Below are the ionisation energy, electron affinity and minimum direct gap of 20 films that contain germanium. All values were calculated with PBEsol, using the unnamed code.

```
crystal            crystal structure                     film  ionisation energy (eV)  electron affinity (eV)  minimum direct gap (eV)
SrGeF6(110)                    Fm-3m                   14.9 Å                   7.920                    3.15                    4.772
LiGe2N3(110)                  Cmc2_1                   14.3 Å                   5.764                    3.24                    2.572
ZrGeO4(100)                     C2/m                   11.2 Å                   6.797                    3.39                    3.704
MgGeN2(100)                   Pna2_1                   11.0 Å                   4.890                    3.50                    1.454
SiGe(010)                       C2/c         11.8 Å, H-capped                   4.445                    3.58                    0.865
Ga2GeTe(110)                   I-42d                   16.8 Å                   4.563                    4.06                    0.619
Ge4Sn2Te3Se3(010)                 Cm                   12.5 Å                   4.584                    4.16                    0.564
Sc2GeTe3Se(010)                 Imm2                    8.7 Å                   4.495                    4.23                    0.672
GeTe2O6(010)                  P2_1/c                   10.3 Å                   6.846                    4.27                    2.578
ZrGe2O6(10-10)                 P-31m                   12.7 Å                   7.082                    4.36                    2.783
MgCd3Ge4N8(010)                    –  14 Å, Mg at the surface                   5.517                    4.43                    1.092
Cu2GeTeS2(100)                  Imm2                    3.9 Å                   4.782                    4.46                    0.318
Si2GeC(100)                   Pmn2_1                    6.8 Å                   4.896                    4.55                    0.763
Ge3Se2O4(101)                      –   7 Å, Se at the surface                   5.285                    4.63                    0.852
CdGeN2(010)                        –  14 Å, Cd at the surface                   5.869                    4.85                    1.096
LiGeBO4(100)                     I-4                    4.5 Å                   7.205                    4.97                    2.337
SiGeO4(010)                     Cmmm                   12.2 Å                   7.808                    5.44                    2.382
In2Ge2O7(110)                   C2/m                   15.7 Å                   7.408                    5.75                    1.843
Ge2SnO6(001)                    C2/c                    5.3 Å                   7.079                    5.76                    1.425
TiGeO4(010)                     Cmmm                   16.1 Å                   7.633                    6.55                    1.080
```

Crystals with a higher ionisation energy mostly have a larger minimum direct gap as well. TiGeO4(010) and LiGe2N3(110) run against this tendency. TiGeO4(010) has the higher ionisation energy, 7.633 eV against 5.764 eV, but its minimum direct gap, 1.080 eV, is smaller than the 2.572 eV of LiGe2N3(110).

In2Ge2O7(110) and ZrGeO4(100) deviate too: the higher ionisation energy belongs to In2Ge2O7(110) (7.408 eV, against 6.797 eV for ZrGeO4(100)), but so does the smaller minimum direct gap (1.843 eV, against 3.704 eV). In the table, SrGeF6(110) has the largest minimum direct gap, at 4.772 eV, and Cu2GeTeS2(100) has the smallest minimum direct gap, at 0.318 eV.